### Mean nearest-neighbour distance and Debye temperature of crystals that contain indium

For 18 crystals that contain indium I give here the mean nearest-neighbour distance and Debye temperature. The values come from my own calculations with PBEsol, run in VASP.

| crystal | structure | mean nearest-neighbour distance (Å) | elastic Debye temperature (K) |
|---|---|---|---|
| ScZnInO4 | R3m | 2.029 | 449.61 |
| AlGaInP3 | P3m1 | 2.400 | 386.11 |
| YInO3 | R32 | 2.177 | 435.92 |
| Sc2GaInO6 | R3 | 2.017 | 557.27 |
| Al2InNi3 | P-3m1 | 2.465 | 407.69 |
| In4AsPN2 | P-42m | 2.310 | 278.04 |
| PaInRu2 | Heusler | 2.859 | 191.99 |
| Ga2InAs3 | P3m1 | 2.479 | 288.02 |
| InAuTe | P6_3/mmc | 2.951 | 119.31 |
| Al2In2Sb3As | Cmm2 | 2.616 | 242.34 |
| InBSbN | P3m1 | 1.892 | 344.46 |
| Ga5InP6 | P3m1 | 2.371 | 399.21 |
| YSc4InN6 | Cm | 2.239 | 710.26 |
| YAl2InN4 | C2/m | 2.121 | 671.85 |
| In2BSbAs2 | Imm2 | 2.306 | 283.76 |
| AlGaInN3 | Cm | 1.950 | 565.64 |
| Ti3InN | Pm-3m | 2.247 | 321.56 |
| Ga3InS4 | Pm | 2.355 | 279.54 |

On the whole, the mean nearest-neighbour distance is smaller where the Debye temperature is higher. YSc4InN6 has a higher Debye temperature than InBSbN (710.26 K against 344.46 K), yet its mean nearest-neighbour distance is larger: 2.239 Å against 1.892 Å. I also find the tendency broken by Al2InNi3 and In2BSbAs2. The Debye temperature of Al2InNi3 is higher, 407.69 K compared with 283.76 K for In2BSbAs2, but its mean nearest-neighbour distance is larger, at 2.465 Å against 2.306 Å. The Debye temperature ranges from 119.31 K for InAuTe to 710.26 K for YSc4InN6. Taking only the 3 crystals that contain yttrium, I get a mean Debye temperature of 606.01 K. For the rest the mean is 340.97 K.